Maximum atomic spin moments of crystals that contain oxygen

The maximum atomic spin moments of 9 crystals that contain oxygen were calculated with VASP 6.6.1 at the PBE0 level and are collected in the table. Before the calculations, the structures were relaxed using r2SCAN. Unlike the other columns, the mean atomic mass comes straight from the formula rather than from the calculations.

| crystal | structure | mean atomic mass (u) | max. spin moment of an atom (μB) |
|---|---|---|---|
| MnCO3 | R-3c | 22.99 | 4.601 |
| LaFeBi2O6 | R3 | 70.87 | 4.195 |
| BaSrMn2O6 | P-6m2 | 43.08 | 2.928 |
| CuCrO2 | R-3m | 36.88 | 2.898 |
| Ti2TaVO8 | Cm | 37.97 | 1.817 |
| Ba2NiWO6 | Fm-3m | 61.32 | 1.755 |
| Zr6HfMoO16 | I222 | 44.91 | 1.671 |
| HfTi2VO8 | Cm | 37.76 | 1.005 |
| Ta2CuO6 | P4_2/mnm | 57.94 | 0.783 |

The maximum atomic spin moment ranges from 0.783 μB for Ta2CuO6 to 4.601 μB for MnCO3. Knowing the maximum atomic spin moment of a crystal here says little about its mean atomic mass.